**Point defects in crystals that contain nitrogen compared by maximum atomic spin moment and maximum gap near the Fermi level**

For 13 point defects in crystals that contain nitrogen, the maximum atomic spin moment and maximum gap near the Fermi level given here were calculated with LDA, using SIESTA. The calculations start from structures that had already been relaxed at the r2SCAN level.

| crystal | crystal structure | defect | max. spin moment of an atom (μB) | max. gap near the Fermi level (eV) |
|---|---|---|---|---|
| CuCSN | R3m | Mn-doped, cell of 32 atoms | 3.486 | 1.06 |
| ScAlN2 | R3m | Sc vacancy, cell of 27 atoms | 0.743 | 2.07 |
| Ge2SiN4 | I-42d | Si vacancy, cell of 27 atoms | 0.684 | 1.92 |
| ScAl2Ga3N6 | Cm | 5.56% C | 0.633 | 2.04 |
| BN | wurtzite | B vacancy, cell of 47 atoms | 0.554 | 4.53 |
| MgCN2 | P6_3/mmc | Sb-doped, cell of 72 atoms | 0.517 | 2.43 |
| Mg3N2 | P6_3/mmc | C-doped, cell of 70 atoms | 0.499 | 0.72 |
| Mg3BN3 | P6_3/mmc | Ge-doped, cell of 42 atoms | 0.454 | 0.47 |
| YInN2 | Cmmm | 6.25% C | 0.273 | 0.64 |
| Mg2InSbN4 | Pmn2_1 | Ag-doped, cell of 64 atoms | 0.251 | 0.57 |
| Hf3Si3N8 | C2 | In-doped, cell of 28 atoms | 0.208 | 1.99 |
| AlBN2 | Pmc2_1 | N vacancy (next to 2 Al and 2 B), cell of 63 atoms | 0.165 | 1.95 |
| Si3Ge3N8 | C2 | Al-doped, cell of 28 atoms | 0.101 | 2.86 |

- Of all entries, the maximum gap near the Fermi level is largest for the B vacancy in BN and smallest for Ge-doped Mg3BN3, the values being 4.53 eV and 0.47 eV respectively.
- The values of the maximum atomic spin moment and of the maximum gap near the Fermi level appear largely unrelated in the present selection.
- For the subset of 4 crystals that contain magnesium, the average maximum gap near the Fermi level amounts to 1.05 eV, whereas the other crystals give an average of 2.12 eV.